### Computed effective electron mass, density and minimum direct gap across crystals that contain sulfur

The table lists the effective electron mass, density and minimum direct gap of 15 crystals that contain sulfur, calculated with PBEsol in VASP.

```
crystal       structure  electron mass (mₑ)  density (g/cm³)  minimum direct gap (eV)
Na2H2SO              Pm                0.39             1.90                    3.113
Mg3CdS4            Amm2                0.25             2.70                    2.465
MgZn2S3           I-4m2                0.19             3.42                    2.388
Mg6Cd2SeS7           Cm                0.22             2.97                    2.231
Li2CdSnS4        Pmn2_1                0.26             3.46                    1.947
CaZn3S4            P3m1                0.19             3.51                    1.935
RbAg2PS4          I-42m                0.23             4.26                    1.721
LiZnInS2          I-4m2                0.29             4.26                    1.378
SnSeS        I2_12_12_1                0.22             4.38                    1.352
Ag6HS2Cl             C2                0.31             6.71                    1.340
MgInS2I            P2/m                0.18             4.18                    1.331
Ga2Se2S            Imm2                0.15             4.66                    1.311
Tl4SnS4           P-43m                0.37             6.88                    1.277
Zn2Cd3Se2S3         R3m                0.10             5.04                    1.042
AlGaIn2S5O           Cm                0.18             4.41                    0.717
```

Of all the entries, Tl4SnS4 has the highest density, at 6.88 g/cm³. The lowest density, 1.90 g/cm³, is found for Na2H2SO. As a tendency, a higher density goes with a smaller minimum direct gap. Ag6HS2Cl and AlGaIn2S5O run against this: Ag6HS2Cl has the higher density (6.71 g/cm³ against 4.41 g/cm³), yet its minimum direct gap is larger, 1.340 eV against 0.717 eV. Averaged over the 4 crystals that contain magnesium, the density is 3.32 g/cm³. The remaining crystals average 4.50 g/cm³.